Results for crystals of three elements: transverse speed of sound, volume per atom and Young's modulus

The following table summarises the transverse speed of sound, volume per atom and Young's modulus obtained so far for 13 crystals of three elements. Every value comes from a calculation with SevenNet-0, run in SevenNet.

| crystal | structure | transverse speed of sound (km/s) | volume per atom (Å³) | Young's modulus (GPa) |
|---|---|---|---|---|
| Si5Sn2Pb | P-42m | 1.917 | 26.5 | 46.0 |
| Zr3Nb3Hg2 | R-3 | 1.384 | 20.4 | 52.8 |
| NiCu5O8 | R-3m | 1.898 | 10.3 | 60.1 |
| La5YO9 | P3m1 | 1.939 | 16.2 | 66.8 |
| ZnCdO2 | P3m1 | 2.061 | 14.6 | 70.4 |
| TiTa2Al9 | C2/m | 2.148 | 16.0 | 73.1 |
| PtIrGe2 | Pmn2_1 | 1.425 | 16.3 | 77.4 |
| GaAl3As4 | Pmm2 | 2.857 | 23.6 | 83.3 |
| Co4Se5S3 | R3 | 2.697 | 15.6 | 123.2 |
| CoNiRh | P3m1 | 2.677 | 12.3 | 194.6 |
| Mg3Zn2O5 | C2/m | 4.003 | 9.9 | 200.1 |
| Sc5InN6 | C2/m | 4.514 | 11.7 | 260.0 |
| TiNbN2 | P4/mmm | 3.778 | 10.4 | 260.6 |

There is a general tendency for the Young's modulus to be higher where the transverse speed of sound is higher, even if not every crystal follows it. Against this trend, La5YO9 combines a higher transverse speed of sound than PtIrGe2 (1.939 km/s versus 1.425 km/s) with a Young's modulus that is lower (66.8 GPa versus 77.4 GPa). A further exception appears in the comparison of GaAl3As4 with CoNiRh, where the higher transverse speed of sound belongs to GaAl3As4 (2.857 km/s as opposed to 2.677 km/s) even though the Young's modulus of GaAl3As4, 83.3 GPa, is lower than that of CoNiRh, 194.6 GPa.